# Elastic constant C33 and elastic constant C11 for a set of crystals that contain germanium

We calculated the elastic constant C33 and elastic constant C11 of 9 crystals that contain germanium. The method was PET-OMAD-S, and the program was UPET. The results fill the table below. The mean atomic mass is bookkeeping. It follows from the formula of each crystal.

\begin{tabular}{lrrrr}
\hline
crystal & structure & C33 (GPa) & C11 (GPa) & mean atomic mass (u) \\
\hline
HfSi4GeN8 & R3m & 509.41 & 527.6 & 34.0 \\
GeO2 & I-42d & 45.58 & 59.4 & 34.9 \\
CdGeP2 & I-42d & 94.17 & 105.2 & 61.7 \\
MgGeSbP & R3m & 86.05 & 22.0 & 62.4 \\
Si3Ge4Pb & P3m1 & 134.55 & 111.4 & 72.7 \\
SiGe4Sn & P3m1 & 119.81 & 108.6 & 72.9 \\
VGe2Sb & R3m & 102.75 & 112.0 & 79.5 \\
GeSnPbC & R3m & 75.07 & 111.2 & 102.6 \\
TaWGe2 & R-3m & 179.46 & 220.8 & 127.5 \\
\hline
\end{tabular}

- At the top for elastic constant C11 stands HfSi4GeN8, with 527.6 GPa. At the bottom stands MgGeSbP, with 22.0 GPa.
- There is a clear trend. A higher elastic constant C11 tends to come with a higher elastic constant C33. A few crystals may break it.
- The tendency does not hold for GeSnPbC and CdGeP2. With 111.2 GPa against 105.2 GPa, GeSnPbC has the higher elastic constant C11, but with 75.07 GPa against 94.17 GPa, its elastic constant C33 is lower.
- 3 crystals in the table contain silicon. Their mean elastic constant C11 is 249.2 GPa. For the rest, it is 105.1 GPa.